## Table: melting point, elastic constant C44 and band gap of crystals with the antifluorite structure

We look at 6 crystals with the antifluorite structure. Their melting point, elastic constant C44 and band gap were calculated with r2SCAN. The code was VASP. Melting points come from a machine-learned potential, with a correction to r2SCAN.

```
crystal  melting point (K)  C44 (GPa)  band gap (eV)
Rb2Se                950.0        6.1           2.20
Ca2Si               1461.3       21.8           0.78
Mg2Pb                879.5       32.9           0.25
Al2Pt               1809.5       50.7           0.00
Mg2Si               1410.6       51.2           0.44
Al2Au               1416.9       57.9           0.00
```

Compare band gap and elastic constant C44. In most cases, the crystal with the larger band gap has the lower elastic constant C44. The tendency does not hold for Mg2Si and Mg2Pb. The band gap is 0.44 eV for Mg2Si and 0.25 eV for Mg2Pb. The elastic constant C44 is 51.2 GPa for Mg2Si and 32.9 GPa for Mg2Pb, so higher for Mg2Si.